Films with (110) faces that contain copper compared by surface energy and mean nearest-neighbour distance

Here you will find 7 films with (110) faces that contain copper, each with its surface energy and mean nearest-neighbour distance as calculated in UPET at the PET-MAD-S 1.6 level.

| crystal | crystal structure | film | surface energy (J/m²) | mean nearest-neighbour distance (Å) |
|---|---|---|---|---|
| Li2CuGe(110) | F-43m | 4.2 Å | 0.8 | 2.42 |
| CuI(110) | zinc blende | 8.4 Å | 0.2 | 2.54 |
| In4Cu(110) | Ccce | 10.9 Å | 0.6 | 2.63 |
| LuInCu2(110) | Heusler | 4.6 Å | 1.4 | 2.72 |
| ScInCu2(110) | Heusler | 6.7 Å | 1.4 | 2.73 |
| Zr2Cu(110) | I4/mmm | 6.8 Å | 1.9 | 2.74 |
| YCu(110) | CsCl type | 12.1 Å | 1.1 | 2.87 |

The mean nearest-neighbour distance mostly rises along with the surface energy. It does not hold for LuInCu2(110) and YCu(110). Here the crystal with the higher surface energy, LuInCu2(110) (1.4 J/m² against 1.1 J/m²), is also the one whose mean nearest-neighbour distance is smaller (2.72 Å against 2.87 Å). Looking at the surface energy, CuI(110) is at the low end of the table with 0.2 J/m² and Zr2Cu(110) at the high end with 1.9 J/m².